For 8 crystals of space group P4mm we have calculated the net spin moment per atom and formation energy with PBE, using GPAW, and the results are collected in the following table. Unlike the other columns, the mean atomic mass is not calculated but follows from the formula alone.

\begin{tabular}{lrrr}
\hline
crystal & net moment per atom (μB) & mean atomic mass (u) & formation energy (eV/atom) \\
\hline
Co3Ni3Ru2 & 1.002 & 69.38 & 0.14 \\
MnInNiAg & 0.965 & 84.08 & 0.16 \\
CoIr & 0.828 & 125.58 & 0.05 \\
MnGaNiAg & 0.791 & 72.81 & -0.01 \\
MnAlNiAg & 0.767 & 62.12 & -0.10 \\
CoCu2Pt & 0.487 & 95.28 & 0.00 \\
NbCoMo2O10 & 0.286 & 35.98 & -1.88 \\
Fe4SbP & 0.008 & 62.69 & -0.05 \\
\hline
\end{tabular}

Crystals with a larger net spin moment per atom tend to have a higher formation energy as well, though the rule is not without exceptions. Co3Ni3Ru2 is an exception: its net spin moment per atom is larger than that of MnInNiAg (1.002 μB against 0.965 μB), yet its formation energy is lower, 0.14 eV/atom against 0.16 eV/atom. If we separate the 4 crystals that contain nickel from the rest, the mean net spin moment per atom is 0.881 μB in the first group and 0.402 μB in the second. Consider the series MnAlNiAg 0.767 μB, MnGaNiAg 0.791 μB, MnInNiAg 0.965 μB. One element is replaced by the next one down its group, and each time the net spin moment per atom increases.